Using VASP 6.6.1 with r2SCAN, I obtained mean nearest-neighbour distance, formation energy and density for 14 crystals that contain silicon. These are listed in the table. Unlike the other values, the mean atomic mass follows from the formula alone.

```
crystal          structure  mean nearest-neighbour distance (Å)  formation energy (eV/atom)  density (g/cm³)  mean atomic mass (u)
WSiO5                 I4mm                                1.713                       −2.35              4.7                  41.7
ZnSiCl6                 P3                                2.203                       −1.10              2.9                  38.3
Ti2Ni2SiGe          P2_1/m                                2.407                       −0.79              6.5                  52.3
LaSiGe               I-4m2                                2.706                       −0.71              5.8                  79.9
PdPt7Si7Ge              Pm                                2.425                       −0.64             11.9                 108.8
Pt4Si3Ge            Pmc2_1                                2.429                       −0.63             12.6                 117.2
Zr2Si3Ge                C2                                2.673                       −0.52              5.5                  56.6
Co2Ni2PtSi10           R3m                                2.298                       −0.41              5.9                  47.4
LiAlSi        half-Heusler                                2.559                       −0.27              2.0                  20.7
ZrTiTa2Si2            Amm2                                2.602                       −0.23              9.1                  92.9
La2Zn6SiPb3          P-6m2                                2.821                       −0.06              8.1                 110.0
SiGeSn                  Cm                                2.468                        0.09              4.8                  73.1
Si2Ge3SnPbC           Pmm2                                2.238                        0.34              5.7                  76.5
Si2SnC                Fmm2                                1.994                        0.39              4.2                  46.7
```

The mean atomic mass and the formation energy do not appear to be related in any clear way here.